## Calculated Debye temperature, formation energy and longitudinal speed of sound of crystals of space group I4/mmm that contain oxygen

The table lists 7 crystals of space group I4/mmm that contain oxygen with their Debye temperature, formation energy and longitudinal speed of sound, calculated with r2SCAN in VASP. Mean atomic masses are taken from the formulas, not from the calculations.

| crystal | mean atomic mass (u) | elastic Debye temperature (K) | formation energy (eV/atom) | longitudinal speed of sound (km/s) |
|---|---|---|---|---|
| Ti2N2O | 28 | 523 | -2.21 | 8.62 |
| Zr2N2O | 45 | 400 | -2.41 | 7.09 |
| W2S5O | 68 | 362 | -0.37 | 6.04 |
| Ca4As2O | 47 | 425 | -1.96 | 6.02 |
| Ca4Bi2O | 85 | 279 | -1.74 | 4.23 |
| Bi2TeO2 | 116 | 235 | -0.98 | 3.67 |
| Bi2SeO2 | 106 | 213 | -1.07 | 3.61 |

The Debye temperature and the mean atomic mass tend to move in opposite directions. An exception is Ca4As2O: its Debye temperature is higher than that of Zr2N2O (425 K against 400 K), yet its mean atomic mass is higher (47 u against 45 u).